**Shear modulus and Poisson's ratio for crystals of space group R3m**

Using SIESTA with optB88-vdW, we calculated the shear modulus and Poisson's ratio of 9 crystals of space group R3m, and the results are collected in the table. Unlike the other columns, the mean atomic mass comes directly from the formula, not from calculation.

```json
[
  {"crystal": "AlBP2", "shear modulus (GPa)": 70.8, "Poisson's ratio": 0.215, "mean atomic mass (u)": 24.93},
  {"crystal": "ZnSe", "shear modulus (GPa)": 25.7, "Poisson's ratio": 0.327, "mean atomic mass (u)": 72.18},
  {"crystal": "VCu3SeS3", "shear modulus (GPa)": 23.7, "Poisson's ratio": 0.276, "mean atomic mass (u)": 52.09},
  {"crystal": "ZnTe", "shear modulus (GPa)": 21.6, "Poisson's ratio": 0.321, "mean atomic mass (u)": 96.49},
  {"crystal": "GaBAsP", "shear modulus (GPa)": 67.8, "Poisson's ratio": 0.200, "mean atomic mass (u)": 46.61},
  {"crystal": "GaBN2", "shear modulus (GPa)": 124.7, "Poisson's ratio": 0.266, "mean atomic mass (u)": 27.14},
  {"crystal": "PdPtS2", "shear modulus (GPa)": 26.1, "Poisson's ratio": 0.323, "mean atomic mass (u)": 91.41},
  {"crystal": "GaInSbP", "shear modulus (GPa)": 28.6, "Poisson's ratio": 0.265, "mean atomic mass (u)": 84.32},
  {"crystal": "InBSbP", "shear modulus (GPa)": 42.6, "Poisson's ratio": 0.240, "mean atomic mass (u)": 69.59}
]
```

ZnSe has the highest Poisson's ratio in the table, at 0.327, and GaBAsP the lowest, at 0.200. As a rule, though not always, the entries with a higher Poisson's ratio show a lower shear modulus. Consider ZnSe and ZnTe. Although the Poisson's ratio of ZnSe is higher (0.327 against 0.321), its shear modulus is higher: 25.7 GPa against 21.6 GPa. The 4 crystals that contain phosphorus have a mean Poisson's ratio of 0.230, the others one of 0.303.